Calculated density and volume per atom of crystals that contain nitrogen

Using SIESTA with PBEsol+D3(BJ), I obtained the density and volume per atom of 11 crystals that contain nitrogen, listed in the table below. The mean atomic mass follows from the formula alone and is not a result of the calculations.

| crystal | structure | density (g/cm³) | volume per atom (Å³) | mean atomic mass (u) |
|---|---|---|---|---|
| BN | wurtzite | 3.5 | 5.861 | 12 |
| P3N5 | Imm2 | 3.7 | 9.066 | 20 |
| Ga2InN3 | Cm | 6.5 | 12.638 | 49 |
| AlIn2N3 | Cmc2_1 | 6.1 | 13.533 | 50 |
| MgSnN2 | P3m1 | 5.0 | 14.087 | 43 |
| Ca2ZnN2 | I4/mmm | 3.8 | 15.082 | 35 |
| InN | wurtzite | 6.9 | 15.597 | 64 |
| Al3P2N | P3m1 | 2.6 | 16.647 | 26 |
| CsLiSnN2 | P-4m2 | 5.1 | 18.701 | 57 |
| Ca2IN | R-3m | 4.3 | 21.234 | 55 |
| Na2La2NCl5 | I4/mmm | 3.3 | 25.956 | 52 |

Looking at the volumes per atom and mean atomic masses together, a larger volume per atom is mostly accompanied by a higher mean atomic mass. For Al3P2N and AlIn2N3, the trend is reversed: Al3P2N has the larger volume per atom of the two (16.647 Å³ and 13.533 Å³), but the mean atomic mass of Al3P2N (26 u) is lower than that of AlIn2N3 (50 u). Of the crystals in the table, Na2La2NCl5 has the largest volume per atom (25.956 Å³) and BN the smallest (5.861 Å³).